Below are mean nearest-neighbour distance and formation energy for 7 crystals that contain barium. All numbers come from our own PBEsol calculations in VASP.

\begin{tabular}{lrrr}
\hline
crystal & structure & mean nearest-neighbour distance (Å) & formation energy (eV/atom) \\
\hline
Ba3HfSn2S9 & Cmmm & 2.658 & -1.291 \\
Ba3TaRhO7 & I4mm & 2.161 & -2.528 \\
Ba2CaBiN & P4/mmm & 2.831 & -0.846 \\
BaPbO3 & I4/mcm & 2.284 & -1.793 \\
Ba2AgClO2 & R-3m & 2.393 & -2.108 \\
BaTeS2 & P-42\_1m & 2.676 & -1.147 \\
Ba3RuSn2O9 & P-3m1 & 2.199 & -2.122 \\
\hline
\end{tabular}

For the mean nearest-neighbour distance, Ba2CaBiN leads the table with 2.831 Å, and Ba3TaRhO7 comes last with 2.161 Å. We see a general tendency for a higher formation energy to go with a larger mean nearest-neighbour distance. Not every pair follows the pattern. For BaPbO3 and Ba2AgClO2, the formation energies are -1.793 eV/atom and -2.108 eV/atom, so BaPbO3 has the higher formation energy, yet the mean nearest-neighbour distances are 2.284 Å and 2.393 Å, and the mean nearest-neighbour distance of BaPbO3 is the smaller one. These results do not settle whether all the crystals can be made. A few of them exist only on paper.